### Maximum atomic spin moments of crystals that contain tellurium: calculated values

The maximum atomic spin moments of 9 crystals that contain tellurium have been calculated with revTPSS, using VASP 6.6.1. The results are collected in the following table. Before the values were calculated, the structures were relaxed with PBEsol. It should be kept in mind that the mean atomic mass is given by the formula alone.

```
crystal	structure	max. spin moment of an atom (μB)	mean atomic mass (u)
AgMo2Te4	spinel	2.22	115.7
Li2Cr3TeO8	R-3m	2.71	30.4
MnZnTe2	P4/mmm	4.05	93.9
MnCdTe2	Pmmm	4.15	105.6
Cr3PtTe3Se	P3m1	3.44	101.6
Cr2AgTe4	spinel	3.00	103.2
Mn2Te3	R-3c	2.90	98.5
Fe3PtTe3Se	P3m1	1.88	103.0
MnCdTeSe	R3m	4.32	93.5
```

The largest maximum atomic spin moment in the table is found for MnCdTeSe (4.32 μB), the smallest for Fe3PtTe3Se (1.88 μB). In this set, the maximum atomic spin moment and the mean atomic mass appear to be unrelated. For the 4 entries that contain manganese, the mean maximum atomic spin moment comes to 3.85 μB. The other entries give a mean of 2.65 μB.